This table covers 12 lanthanum-doped crystals. It gives their distance to the site's neighbours, substitution energy and change in volume per atom, calculated with PET-OMAD-S. The program was UPET.

\begin{tabular}{lrrrrr}
\hline
crystal & crystal structure & defect & mean distance to neighbours (Å) & substitution energy (eV) & change in volume (\%) \\
\hline
SrAlAg2Sb & I4mm & La-doped, cell of 25 atoms & 3.52 & -0.5 & -0.78 \\
BaSrSi4 & P2/m & La-doped, cell of 24 atoms & 3.12 & -0.3 & -2.92 \\
KHg2 & Imma & La-doped, cell of 24 atoms & 3.69 & -0.3 & -3.54 \\
CaIn2 & P6\_3/mmc & La-doped, cell of 36 atoms & 3.49 & -0.2 & 0.46 \\
Y2CoAgBi2 & R3m & La-doped, cell of 24 atoms & 2.60 & -0.1 & 1.44 \\
YScGaAu & P-43m & La-doped, cell of 32 atoms & 3.09 & 0.3 & 1.17 \\
Y5Si3 & P6\_3/mcm & La-doped, cell of 32 atoms & 3.10 & 0.7 & 0.92 \\
SrLi2 & cubic Laves & La-doped, cell of 48 atoms & 3.74 & 0.8 & -1.04 \\
YB2C2 & P4/mbm & La-doped, cell of 40 atoms & 2.75 & 1.1 & 1.98 \\
Mg3Zn5O8 & P3m1 & La-doped, cell of 48 atoms & 2.30 & 1.3 & 2.93 \\
BaMoO3 & cubic perovskite & La-doped, cell of 40 atoms & 2.81 & 1.4 & -0.38 \\
ZrO2 & P4\_2/nmc & La-doped, cell of 24 atoms & 2.40 & 5.0 & 4.89 \\
\hline
\end{tabular}

La-doped ZrO2 has the highest substitution energy in the table, 5.0 eV. La-doped SrAlAg2Sb has the lowest substitution energy, −0.5 eV. In most cases a larger change in volume per atom goes with a higher substitution energy. This is a tendency, not a law. Compare La-doped Y2CoAgBi2 and La-doped BaMoO3. The change in volume per atom of La-doped Y2CoAgBi2 is larger: 1.44 % against −0.38 %. But its substitution energy is lower: −0.1 eV against 1.4 eV. Of the crystals listed, 3 contain oxygen. Mean substitution energy: 2.6 eV. Mean for the remainder: 0.2 eV.

Each defect is neutral. Its energy assumes atoms are exchanged with the pure elements.